**Calculated density and volume per atom of crystals that contain sodium**

For 8 crystals that contain sodium, I calculated the density and volume per atom with CHGNet 0.3.0+D3(BJ) in the chgnet package. The results are in the table below. The mean atomic mass follows from the formula alone and was not calculated.

```
crystal     structure  density (g/cm³)  mean atomic mass (u)  volume per atom (Å³)
Na2PtC2         P-3m1              4.9                 53.02                 18.00
NaBr        rock salt              3.3                 51.45                 25.61
Cs2NaLaCl6      Fm-3m              3.2                 64.04                 33.10
KNaMnF4          I4mm              2.9                 27.57                 15.88
NaBF4            Cmcm              2.6                 18.30                 11.80
NaNO3            R-3c              2.3                 17.00                 12.44
NaCl        rock salt              2.2                 29.22                 21.58
NaBH4        P4_2/nmc              1.2                  6.31                  8.46
```

There is a general tendency for the volume per atom to be larger where the mean atomic mass is higher. An exception can be seen in Na2PtC2, whose mean atomic mass (53.02 u) is higher than that of NaBr (51.45 u), while its volume per atom (18.00 Å³) is smaller than that of NaBr (25.61 Å³). The volume per atom ranges from 8.46 Å³ for NaBH4 to 33.10 Å³ for Cs2NaLaCl6.